Crystals that contain beryllium: mean nearest-neighbour distance and effective electron mass

Calculated values (r2SCAN, the unnamed code) of the mean nearest-neighbour distance and effective electron mass for 15 crystals that contain beryllium follow.

```
crystal           structure  mean nearest-neighbour distance (Å)  electron mass (mₑ)
ZnBe2CdTe2Se2            Cm                                2.389               0.185
Mg2BeCd2Te5             R3m                                2.700               0.154
BeAg2SnSe4              I-4                                2.387               0.123
MgBeC          half-Heusler                                2.132               0.287
ZnBeTe2               I-42d                                2.505               0.346
BeSO4                 F-43m                                1.482               0.689
MgBe3O4               I-42m                                1.694               0.479
La2BeAs2Te            P-6m2                                2.588               0.706
Be3CdO4               I-42m                                1.736               0.391
Zn4BeTe2Se3            Imm2                                2.467               0.147
BeCu2GeTeSe3             P1                                2.333               0.250
BeCdSi2As4              I-4                                2.358               0.255
BeSe              NiAs type                                2.458               0.379
La2BeSb2S             P-6m2                                2.708               0.583
Be4SO3                P-43m                                1.752               0.460
```

Here mean nearest-neighbour distance and effective electron mass vary without a clear connection. Compare Mg2BeCd2Te5 and La2BeSb2S: mean nearest-neighbour distance 2.700 Å and 2.708 Å, effective electron mass 0.154 mₑ and 0.583 mₑ. Similar in one, clearly apart in the other.